So far, 6 crystals of three elements have been calculated with PBE in SIESTA, and their net spin moments per atom are listed in the table. Relaxation of the structures had been done with PBEsol before this step. Unlike the other columns, the mean atomic mass comes from the formula and not from the calculations.

| crystal | structure | mean atomic mass (u) | net moment per atom (μB) |
|---|---|---|---|
| Nb3CrS6 | P6_322 | 52 | 0.3 |
| KRuO4 | I4_1/a | 34 | 0.2 |
| Co2AgIr | P4/mmm | 104 | 1.2 |
| CoNi8Pt3 | Pmmm | 93 | 0.7 |
| Co5CuPt2 | P3m1 | 94 | 1.1 |
| CoRu2Sn | Heusler | 95 | 0.7 |

For net spin moment per atom, the range runs from 0.2 μB for KRuO4 up to 1.2 μB for Co2AgIr. Crystals with a larger net spin moment per atom mostly have a higher mean atomic mass as well, though not in every case. Against this trend, Co5CuPt2 has a larger net spin moment per atom than CoRu2Sn (1.1 μB and 0.7 μB), but its mean atomic mass of 94 u is lower than the 95 u of CoRu2Sn.